# Films with (100) faces: band gap and ionisation energy

This table covers 8 films with (100) faces. Their band gap and ionisation energy were calculated with RPBE using VASP. The crystal structures had been relaxed with PBEsol before these calculations.

| crystal | crystal structure | film | band gap (eV) | ionisation energy (eV) |
|---|---|---|---|---|
| In2TeS(100) | Pmn2_1 | 8.4 Å | 0.9 | 5.276 |
| CdHgS2(100) | Pmn2_1 | 6.2 Å | 1.8 | 5.813 |
| TiO2(100) | P4_2/mnm | 11.5 Å | 2.1 | 7.487 |
| GeO2(100) | P4_2/mnm | 11.1 Å | 2.1 | 8.266 |
| NbGaO4(100) | C2/m | 11.9 Å | 3.3 | 7.532 |
| BaIF(100) | P4/nmm | 11.5 Å | 3.6 | 5.037 |
| YScO3(100) | C2/m | 5.8 Å | 3.7 | 5.511 |
| ZrSiO4(100) | I-4m2 | 3.7 Å | 3.9 | 7.177 |

Sorting the table by band gap does not bring the ionisation energies into any clear order. Among the 5 crystals that contain oxygen, the ionisation energy averages 7.195 eV. The remaining crystals average 5.375 eV.